For 11 point defects in crystals that contain titanium, the outward shift of the neighbours and maximum shift of a host atom were determined by calculation. The method was PBE and the code was VASP 6.6.1.

| crystal | crystal structure | defect | mean outward shift of neighbours (Å) | max. shift of a host atom (Å) |
|---|---|---|---|---|
| Zr2HfTiO8 | P-42m | Zr vacancy, cell of 23 atoms | 0.216 | 0.28 |
| TiVO4 | Cmmm | Ti vacancy, cell of 23 atoms | 0.191 | 0.26 |
| LiTi2O4 | spinel | Ti vacancy, cell of 27 atoms | 0.187 | 0.26 |
| TiSiC2 | P3m1 | Ti vacancy (site 3 of 4), cell of 47 atoms | 0.096 | 0.26 |
| Sr2TiSnO6 | C2/m | Sr vacancy, cell of 29 atoms | 0.084 | 0.25 |
| HfTi3O8 | P-4m2 | Hf-on-Ti antisite (site 1 of 2), cell of 48 atoms | 0.080 | 0.11 |
| TiPtSi | I-4m2 | Si vacancy, −0.8% biaxial strain in the (001) plane, cell of 23 atoms | 0.062 | 0.06 |
| HfTi5C3N3 | Pm | N-on-C antisite (site 2 of 3), cell of 24 atoms | 0.010 | 0.04 |
| TiB2 | P6/mmm | Ti vacancy, cell of 23 atoms | -0.003 | 0.01 |
| Ti2AlGa | Cmmm | Al vacancy, cell of 31 atoms | -0.009 | 0.05 |
| HfTiCN | P4/mmm | C-on-N antisite, +0.5% biaxial strain in the (001) plane, cell of 32 atoms | -0.015 | 0.06 |

The largest maximum shift of a host atom in the table belongs to the Zr vacancy in Zr2HfTiO8 (0.28 Å), and the smallest to the Ti vacancy in TiB2 (0.01 Å). In broad terms, the maximum shift of a host atom tends to be larger where the outward shift of the neighbours is larger. One exception is the N-on-C antisite in HfTi5C3N3 relative to the C-on-N antisite in HfTiCN. The outward shift of the neighbours is 0.010 Å for the N-on-C antisite in HfTi5C3N3 and -0.015 Å for the C-on-N antisite in HfTiCN, but the maximum shift of a host atom of the N-on-C antisite in HfTi5C3N3, 0.04 Å, is smaller than the 0.06 Å of the C-on-N antisite in HfTiCN. A mean maximum shift of a host atom of 0.23 Å is obtained for the 5 crystals that contain oxygen, as opposed to 0.08 Å for the rest of the set.